# Table of maximum atomic spin moment and gap between filled and empty levels for point defects in crystals that contain oxygen

The values of maximum atomic spin moment and gap between filled and empty levels shown here for 10 point defects in crystals that contain oxygen come from HSE06 calculations carried out in VASP 6.6.1. For the structures, we used geometries relaxed with r2SCAN.

| crystal | crystal structure | defect | max. spin moment of an atom (μB) | gap between filled and empty levels (eV) |
|---|---|---|---|---|
| Na3ClO | Pm-3m | Se-doped, cell of 40 atoms | 0.245 | 0.4 |
| MgO2 | Pa-3 | Li-doped, cell of 48 atoms | 0.092 | 0.3 |
| CaV2O5 | Pmmn | 12.5% Nb | 0.998 | 0.1 |
| Mg6ZnO7 | C2/m | Sb-doped, cell of 42 atoms | 0.233 | 1.2 |
| Li2O | Pnma | 12.5% P | 0.326 | 0.7 |
| WO3 | P-42_1m | 8.33% N | 0.550 | 0.9 |
| NaScSe2O6 | Pnma | Hf-doped, cell of 40 atoms | 0.284 | 1.2 |
| HfO2 | Pca2_1 | 6.25% Y | 0.281 | 0.1 |
| Ba2TaBiO6 | R-3 | Ta-on-Bi antisite, cell of 40 atoms | 1.199 | 0.4 |
| CdCO3 | R-3c | 25% B | 0.261 | 0.0 |

The table shows no clear relationship between the gap between filled and empty levels and the maximum atomic spin moment.